This table covers 8 point defects in crystals that contain germanium. Their distance to the site's neighbours, maximum gap near the Fermi level and change in volume per atom were calculated with PBEsol using GPAW.

\begin{tabular}{lrrrrr}
\hline
crystal & crystal structure & defect & mean distance to neighbours (Å) & max. gap near the Fermi level (eV) & change in volume (\%) \\
\hline
Si5Ge & Imm2 & 20\% As & 2.4204 & 0.455 & 1.429 \\
SiGeO4 & Cmmm & 6.25\% N, +1\% biaxial strain in the (001) plane & 1.8726 & 1.758 & 0.519 \\
Ge3N4 & I-43d & O-doped, cell of 28 atoms & 1.9348 & 1.241 & 1.718 \\
GeC & P6\_3mc & Al-doped, −2\% biaxial strain in the (0001) plane, cell of 32 atoms & 1.9721 & 1.759 & 0.332 \\
Si5GeN8 & Pm & B-doped, cell of 28 atoms & 1.6045 & 3.884 & -2.525 \\
Si5Ge3 & Pm & 5\% As & 2.4676 & 0.226 & 0.288 \\
Si3Ge2 & R-3m & P-doped, cell of 30 atoms & 2.3693 & 0.318 & -0.820 \\
GeO2 & P4\_2/mnm & 12.5\% F, −1.6\% biaxial strain in the (001) plane & 2.0477 & 0.798 & 4.588 \\
\hline
\end{tabular}

The distance to the site's neighbours ranges from 1.6045 Å for B-doped Si5GeN8 to 2.4676 Å for Si5Ge3 with 5% As. The maximum gap near the Fermi level and the distance to the site's neighbours mostly move in opposite directions in this table. Si5Ge with 20% As runs against this tendency: its maximum gap near the Fermi level of 0.455 eV is larger than that of P-doped Si3Ge2 (0.318 eV), yet its distance to the site's neighbours, 2.4204 Å, is larger than the 2.3693 Å of P-doped Si3Ge2.